# Crystals of space group P-3m1 compared by Young's modulus and density

This table covers 10 crystals of space group P-3m1. For each, it gives the Young's modulus and density, calculated with MACE-MPA-0+D3(BJ) in MACE 0.3.16.

```
crystal     Young's modulus (GPa)  density (g/cm³)
In2SeS                       42.5            4.910
Ba3Zr2TiO9                  229.2            6.062
LaIn2SbO6                   125.4            6.395
Ba3Hf2SnO9                  237.1            7.869
LaSc2N3                     271.9            5.670
Hf2Se3S                      68.8            7.421
NaLiS2                       30.6            2.116
WSeS                         83.2            8.615
Zr2Hf3Se10                   58.5            6.910
Bi4As2Se3                    45.0            8.151
```

The Young's modulus ranges from 30.6 GPa for NaLiS2 to 271.9 GPa for LaSc2N3. Young's modulus and density vary without a clear pattern across the table. For the 5 crystals that contain selenium, the Young's modulus averages 59.6 GPa. The remaining crystals average 178.8 GPa.